**Table of volume per atom, formation energy and density for crystals that contain hafnium**

Calculated here with SevenNet-l3i5+D3(BJ) in SevenNet 0.13.0: volume per atom, formation energy and density of 7 crystals that contain hafnium, one row per crystal. For reference, the mean atomic mass is read off the formula rather than calculated.

| crystal | volume per atom (Å³) | mean atomic mass (u) | formation energy (eV/atom) | density (g/cm³) |
|---|---|---|---|---|
| HfSi5N8 (R-3m) | 9.076 | 30.78 | -1.0994 | 5.632 |
| ZrHfTi2O8 (P-1) | 11.634 | 41.12 | -3.2384 | 5.869 |
| MgHfO3 (P4mm) | 13.643 | 50.16 | -2.9120 | 6.105 |
| ZrHfO4 (P2_1/m) | 11.268 | 55.62 | -3.4766 | 8.197 |
| HfSnO4 (P2/c) | 13.997 | 60.20 | -2.6167 | 7.142 |
| BaSrHf2O6 (P4/mmm) | 14.288 | 67.79 | -3.4694 | 7.879 |
| BaLa2HfO6 (P2_1/c) | 16.431 | 68.96 | -3.3771 | 6.969 |

Set side by side, formation energy and density mostly run against each other, a higher formation energy going with a lower density. An exception is HfSnO4 against ZrHfTi2O8. Its formation energy is higher (-2.6167 eV/atom against -3.2384 eV/atom), yet its density is higher (7.142 g/cm³ against 5.869 g/cm³).